This table collects substitution energy, distance to the site's neighbours and change in volume per atom for 9 bismuth-doped crystals that contain germanium, each calculated with SevenNet-l3i5 in SevenNet.

\begin{tabular}{lrrrrr}
\hline
crystal & crystal structure & defect & substitution energy (eV) & mean distance to neighbours (Å) & change in volume (\%) \\
\hline
ZrHfGe2O8 & I-4 & Bi-doped, cell of 24 atoms & 3.158 & 2.14 & 5.90 \\
Mg2GeSnO6 & R3 & Bi-doped, cell of 40 atoms & 2.993 & 2.27 & 4.38 \\
Ge3Sn3N8 & R-3m & Bi-doped, cell of 28 atoms & 2.735 & 2.31 & 2.10 \\
Si7Ge & Amm2 & Bi-doped, cell of 32 atoms & 1.732 & 2.65 & 2.19 \\
GeSn & P3m1 & Bi-doped, cell of 24 atoms & 0.334 & 2.82 & 2.91 \\
SiGeSn2 & P3m1 & Bi-doped, cell of 32 atoms & 0.562 & 2.76 & 1.06 \\
MgGeP2 & I-42d & Bi-doped, cell of 40 atoms & 1.699 & 2.81 & 1.78 \\
SiGe & P-6m2 & Bi-doped, +0.8\% biaxial strain in the (0001) plane, cell of 36 atoms & 1.203 & 2.68 & 1.21 \\
SiGe4Sn & P3m1 & Bi-doped, cell of 24 atoms & 1.001 & 2.85 & 3.14 \\
\hline
\end{tabular}

The largest distance to the site's neighbours in the table belongs to Bi-doped SiGe4Sn, at 2.85 Å, and the smallest to Bi-doped ZrHfGe2O8, at 2.14 Å. On the whole, distance to the site's neighbours runs against substitution energy: where the substitution energy is higher, the distance to the site's neighbours tends to be smaller. The trend does not hold for Bi-doped MgGeP2 and Bi-doped SiGeSn2. Although the substitution energy of Bi-doped MgGeP2 is higher (1.699 eV versus 0.562 eV), its distance to the site's neighbours is larger (2.81 Å versus 2.76 Å). Split by whether they contain silicon, the crystals differ in mean distance to the site's neighbours: 2.73 Å for those 4, 2.47 Å for the others.

The defects are neutral, and their energies are for atoms exchanged with the pure elements.